This table gives formation energy and band gap for 16 crystals that contain zinc. None of these values are measured. They come from LDA calculations carried out in VASP. Keep in mind that the mean atomic mass is taken from the formula and is not an outcome of the calculations.

\begin{tabular}{lrrrr}
\hline
crystal & structure & formation energy (eV/atom) & mean atomic mass (u) & band gap (eV) \\
\hline
ZnBi & Pbca & 0.14 & 137.2 & 0.000 \\
Zn3CoAu & P3m1 & -0.04 & 90.4 & 0.000 \\
TiZn6W & P4/mmm & -0.10 & 78.0 & 0.000 \\
Zn4SiIBr3 & P-43m & -0.13 & 72.9 & 0.000 \\
HgZnTe2 & P3m1 & -0.23 & 130.3 & 0.000 \\
ZnHg3Te2SeS & Cm & -0.24 & 129.2 & 0.000 \\
Mn6ZnCuN2 & P4/mmm & -0.30 & 48.7 & 0.000 \\
Zn2Cd4Te4SeS & C2 & -0.43 & 100.2 & 0.527 \\
NaLiZn3Te4 & F-43m & -0.50 & 81.8 & 1.168 \\
MgZn4CdSe6 & P3m1 & -0.72 & 72.7 & 1.062 \\
ZnS & P6\_3mc & -0.89 & 48.7 & 2.175 \\
MgZn2S3 & Cc & -1.09 & 41.9 & 2.491 \\
Zn4SO7 & F-43m & -1.26 & 33.8 & 0.000 \\
Zn4CdCuO6 & R3 & -1.41 & 44.5 & 0.000 \\
MgZn3O4 & C2/m & -2.00 & 35.6 & 1.747 \\
Zn2Al3GaO8 & Cm & -2.66 & 29.2 & 2.469 \\
\hline
\end{tabular}

The mean atomic mass and the formation energy tend to go together in this table: a higher mean atomic mass usually comes with a higher formation energy. Compare Zn2Cd4Te4SeS with Zn4SiIBr3. Although Zn2Cd4Te4SeS has the higher mean atomic mass (100.2 u versus 72.9 u), its formation energy of -0.43 eV/atom is lower than the -0.13 eV/atom of Zn4SiIBr3.

The same kind of deviation appears when HgZnTe2 is compared with Zn3CoAu. The mean atomic mass is higher for HgZnTe2 than for Zn3CoAu, at 130.3 u and 90.4 u respectively, whereas the formation energy is lower for HgZnTe2 than for Zn3CoAu, at -0.23 eV/atom against -0.04 eV/atom. Of all the crystals listed, ZnBi has the highest formation energy, at 0.14 eV/atom. The lowest value belongs to Zn2Al3GaO8, at -2.66 eV/atom.